On the maximum zone-centre phonon frequency without LO shift, minimum optical phonon frequency and volume per atom of crystals that contain ruthenium

Collected below are the maximum zone-centre phonon frequency without LO shift, minimum optical phonon frequency and volume per atom of 11 crystals that contain ruthenium, obtained from PET-OMat-S calculations carried out with UPET 0.3.1. Unlike the other columns, the mean atomic mass requires no calculation, since it is fixed by the formula.

| crystal | max. phonon at Γ, no LO shift (cm⁻¹) | min. optical phonon at Γ (cm⁻¹) | volume per atom (Å³) | mean atomic mass (u) |
|---|---|---|---|---|
| TiIrRu2O8 (Cmm2) | 706 | 109.42 | 10.8 | 47.52 |
| SrRu2SnO6 (Fm-3m) | 654 | -221.28 | 12.5 | 50.45 |
| CoNiRu6Si4 (Pm) | 390 | 118.71 | 12.7 | 69.70 |
| Co4PtRuSi6 (I-42m) | 396 | 84.09 | 13.5 | 58.37 |
| RuMoSi3Ge (P4mm) | 371 | 116.59 | 13.9 | 58.98 |
| NbAl2Ru3 (P-3m1) | 307 | 165.23 | 14.4 | 75.01 |
| TiNbAl2Ru4 (R-3m) | 306 | 129.23 | 14.5 | 74.88 |
| NiRu3Si8 (R-3m) | 336 | 59.61 | 14.8 | 48.88 |
| NiPdRu2Si8 (P2/m) | 363 | 44.01 | 15.0 | 49.33 |
| Ti2TaRu4Mo (P4/mmm) | 265 | 91.63 | 15.1 | 97.11 |
| RuSnS4 (Cmmm) | 386 | -185.15 | 20.9 | 58.00 |

The table shows a general tendency for the maximum zone-centre phonon frequency without LO shift to decrease with increasing volume per atom, even if individual crystals depart from it. The tendency is not without exceptions. Thus RuSnS4 has a larger volume per atom than NbAl2Ru3 (20.9 Å³ against 14.4 Å³), yet its maximum zone-centre phonon frequency without LO shift is higher: 386 cm⁻¹ compared with 307 cm⁻¹. Among the phonon frequencies tabulated here, those with a negative sign should be read as imaginary. An imaginary frequency signals that the structure cannot be stable in this form. It should be kept in mind that calculations like these cannot tell whether all of the crystals can be made. Several exist only on paper.